**Volume per atom, elastic constant C13 and minimum optical phonon frequency of crystals that contain lithium**

This table lists the volume per atom, elastic constant C13 and minimum optical phonon frequency of 11 crystals that contain lithium. We calculate all values with PBEsol in the unnamed plane-wave code.

```
crystal     structure  volume per atom (Å³)  C13 (GPa)  min. optical phonon at Γ (cm⁻¹)
LiPbN        P4_2/mmc                 16.56       50.6                           -86.58
Li2TaNbO6        P4/m                 11.26       52.9                          -199.40
LiTaO3            R3c                 10.50       82.6                           138.08
LiTaCu2S4       P-42m                 22.19        3.7                            89.03
Li5TiAs2N      P4/mmm                 13.39       22.1                            86.20
LiBiO3           R-3c                 11.95       79.2                          -169.13
LiAu8          I4/mmm                 16.53      142.5                            60.54
Li2WSnO6         P4/m                 11.24       61.3                          -200.68
LiAu2       CdI2 type                 15.74       55.2                            36.41
Li4InAg2Bi        R3m                 17.96       21.7                            45.79
LiTaCu2Te4      P-42m                 27.62        6.1                            55.27
```

In most cases, a crystal whose elastic constant C13 is higher has a smaller volume per atom. LiAu8 and Li2TaNbO6 run against this tendency: LiAu8 has the higher elastic constant C13 (142.5 GPa against 52.9 GPa), yet its volume per atom is larger (16.53 Å³ against 11.26 Å³). Read each negative frequency in the table as an imaginary one. It indicates that the structure is not stable in this form.